# Crystals that contain nitrogen: effective electron mass, estimated Vickers hardness and bulk modulus

The unnamed code was used to calculate effective electron mass, estimated Vickers hardness and bulk modulus at the PBEsol level for 7 crystals that contain nitrogen, and the table reports the values obtained.

| crystal | electron mass (mₑ) | estimated Vickers hardness (GPa) | bulk modulus (GPa) |
|---|---|---|---|
| GeSn2N4 (I-42d) | 0.1 | 5.35 | 106 |
| AlGaInN3 (P6_3mc) | 0.1 | 12.55 | 169 |
| Ga5AsP3N (Imm2) | 0.1 | 8.18 | 92 |
| Al5GaN6 (P31m) | 0.3 | 17.63 | 199 |
| Ga2InN3 (I-4m2) | 0.1 | 12.37 | 168 |
| Si3N4 (P6_3/m) | 0.5 | 17.80 | 242 |
| GaInN2 (P3m1) | 0.1 | 10.76 | 154 |

The largest value of bulk modulus is found for Si3N4, the smallest for Ga5AsP3N. The two values are 242 GPa and 92 GPa. The data show a tendency for a higher bulk modulus to go with a higher estimated Vickers hardness. Compare GeSn2N4 (bulk modulus 106 GPa, estimated Vickers hardness 5.35 GPa) with Ga5AsP3N (bulk modulus 92 GPa, estimated Vickers hardness 8.18 GPa). Here the crystal with the higher bulk modulus has the lower estimated Vickers hardness.